Using Quantum ESPRESSO and PBE+D3(BJ), we calculated the band gap, ionisation energy and electron affinity of 7 films that contain tellurium, and the table that follows lists them for each crystal. The crystal structures used here had been relaxed beforehand with PBE.

```
crystal          crystal structure                     film  band gap (eV)  ionisation energy (eV)  electron affinity (eV)
Zn3TeSe2(10-10)                  –  10 Å, Te at the surface            1.1                     4.9                    3.84
ZnCdHgTe3(010)                Imm2                   11.4 Å            0.9                     5.1                    4.17
Na2Ag4Te3(110)                   –   8 Å, Ag at the surface            0.3                     5.3                    4.95
CdTe(11-20)               wurtzite                    9.3 Å            1.6                     5.4                    3.85
Zn2TeSe(11-20)                P3m1                    4.2 Å            2.7                     5.8                    3.14
MgTe(10-10)                      –  12 Å, Te at the surface            2.4                     5.8                    3.38
Mg3Te2Se(10-10)                  –  12 Å, Se at the surface            2.4                     5.8                    3.47
```

The electron affinity is largest for Na2Ag4Te3(110), at 4.95 eV, and smallest for Zn2TeSe(11-20), at 3.14 eV. On the whole, the band gap falls as the electron affinity rises: where the electron affinity is larger, the band gap is usually smaller. You can see an exception in CdTe(11-20) and Zn3TeSe2(10-10): CdTe(11-20) has the larger electron affinity of the two, 3.85 eV compared with 3.84 eV, and still its band gap (1.6 eV) is larger than that of Zn3TeSe2(10-10) (1.1 eV). Averaged over the 3 crystals that contain selenium, the electron affinity comes to 3.48 eV, compared with 4.09 eV for the rest of the table.